Here we collect 8 point defects in crystals that contain tantalum together with their maximum gap near the Fermi level, maximum shift of a host atom and defect formation energy. Every value was calculated with PBEsol, using VASP.

| crystal | crystal structure | defect | max. gap near the Fermi level (eV) | max. shift of a host atom (Å) | defect formation energy (eV) |
|---|---|---|---|---|---|
| BaLi2Ta2O7 | I4/mmm | Ta vacancy, cell of 23 atoms | 1.588 | 0.240 | 17.8 |
| Ta3NbO10 | Amm2 | Nb interstitial, cell of 29 atoms | 2.099 | 0.620 | 2.6 |
| Sr2TaGaO6 | I4/m | O vacancy (4-fold site), cell of 29 atoms | 2.206 | 0.513 | 5.5 |
| K3Ta2NbB2O12 | Amm2 | O vacancy (site 4 of 7), cell of 39 atoms | 2.483 | 0.199 | 5.7 |
| LuYTa2O8 | C2 | O vacancy (site 4 of 4), cell of 23 atoms | 2.665 | 0.243 | 6.5 |
| Li2TaNbO6 | R3 | Li-on-Nb antisite, cell of 40 atoms | 2.784 | 0.245 | 12.6 |
| LuScTa2O8 | P2 | O vacancy (next to 1 Lu, 1 Sc and 1 Ta), cell of 23 atoms | 2.792 | 0.102 | 6.9 |
| LiTaO3 | R3c | O interstitial, cell of 41 atoms | 3.119 | 0.758 | 1.6 |

The defect formation energy and the maximum gap near the Fermi level do not appear to be related in any clear way here. The maximum gap near the Fermi level ranges from 1.588 eV for the Ta vacancy in BaLi2Ta2O7 up to 3.119 eV for the O interstitial in LiTaO3. We consider neutral defects only, with energies for atoms exchanged with the pure elements.